# Band gap, transverse speed of sound and net spin moment per atom of crystals that contain tin from calculation

The table lists the band gap, transverse speed of sound and net spin moment per atom of 6 crystals that contain tin, calculated with r2SCAN in the unnamed plane-wave code.

\begin{tabular}{lrrr}
\hline
crystal & band gap (eV) & transverse speed of sound (km/s) & net moment per atom (μB) \\
\hline
HfVSn2O8 (Immm) & 0.7 & 3.8 & 0.083 \\
CaCoNiSn2 (I-4m2) & 0.0 & 2.0 & 0.267 \\
CoRu5Sn6 (C2/m) & 0.0 & 2.6 & 0.387 \\
FeRu5Sn6 (C2/m) & 0.0 & 2.6 & 0.479 \\
MnRu5Sn6 (C2/m) & 0.0 & 2.7 & 0.518 \\
FeRu2Sn (Heusler) & 0.0 & 3.1 & 1.086 \\
\hline
\end{tabular}

In general, the band gap is larger where the transverse speed of sound is higher. The highest transverse speed of sound belongs to HfVSn2O8 (3.8 km/s). The lowest belongs to CaCoNiSn2 (2.0 km/s).